This table holds the change in volume per atom and density of states near the Fermi level of 9 point defects in crystals that contain sulfur. All values were computed in the unnamed plane-wave code at the r2SCAN level.

| crystal | crystal structure | defect | change in volume (%) | DOS within 0.4 eV of the Fermi level (states/eV per atom) |
|---|---|---|---|---|
| Pd4S | P-42_1c | P-doped, cell of 40 atoms | −0.147 | 0.546 |
| Cu3AsS4 | I-42m | Sb-doped, cell of 32 atoms | 2.496 | 0.258 |
| In2Ni3S2 | R-3m | Ga-doped, cell of 28 atoms | −1.268 | 0.425 |
| TiS | NiAs type | 12.5% Se | 2.077 | 0.631 |
| Ir3S8 | R-3 | Cl-doped, cell of 33 atoms | 0.917 | 0.142 |
| NiS | R3m | 6.67% Cu | 0.906 | 0.508 |
| ThSiS | I4/mmm | Cl-doped, cell of 30 atoms | 0.181 | 0.234 |
| Na2TiCuS4 | P-6m2 | 6.25% Cl | 0.630 | 0.462 |
| Re3MoTe4S4 | R3m | Al-doped, cell of 48 atoms | 1.406 | 0.318 |

No crystal here has a density of states near the Fermi level above that of TiS with 12.5% Se, which is 0.631 states/eV per atom, and none has one below that of Cl-doped Ir3S8, which is 0.142 states/eV per atom. The changes in volume per atom do not follow the densities of states near the Fermi level in any clear way in these data.